# Calculated maximum atomic spin moment and minimum direct gap of crystals that contain iron

For 6 crystals that contain iron, the maximum atomic spin moment and minimum direct gap were calculated with r2SCAN using GPAW 26.7.0, and the results are gathered in the following table. The crystal structures used in these calculations had previously been relaxed with PBEsol. Whereas the other quantities were calculated, the mean atomic mass is obtained directly from the formula of each crystal.

<table>
<tr><th>crystal</th><th>max. spin moment of an atom (μB)</th><th>minimum direct gap (eV)</th><th>mean atomic mass (u)</th></tr>
<tr><td>KFeTe2 (C2/c)</td><td>3.1</td><td>0.765</td><td>87.5</td></tr>
<tr><td>KFeSe2 (C2/c)</td><td>3.2</td><td>1.096</td><td>63.2</td></tr>
<tr><td>FeF2 (rutile)</td><td>3.6</td><td>1.248</td><td>31.3</td></tr>
<tr><td>BaTiFe2O6 (R3)</td><td>3.9</td><td>1.580</td><td>39.3</td></tr>
<tr><td>BaZrFe2O6 (R3)</td><td>3.9</td><td>1.895</td><td>43.6</td></tr>
<tr><td>BaHfFe2O6 (R3)</td><td>3.9</td><td>1.874</td><td>52.4</td></tr>
</table>

The largest minimum direct gap in the table is found for BaZrFe2O6, namely 1.895 eV, and the smallest for KFeTe2, namely 0.765 eV. There is a general tendency for the minimum direct gap to increase along with the maximum atomic spin moment: a larger maximum atomic spin moment usually goes together with a larger minimum direct gap. Averaging the minimum direct gap separately gives 1.783 eV for the 3 crystals that contain oxygen and 1.036 eV for the rest of the table. The series BaTiFe2O6 1.580 eV, BaZrFe2O6 1.895 eV, BaHfFe2O6 1.874 eV replaces one element by its heavier counterparts in the same group, but the minimum direct gap does not change monotonically along it.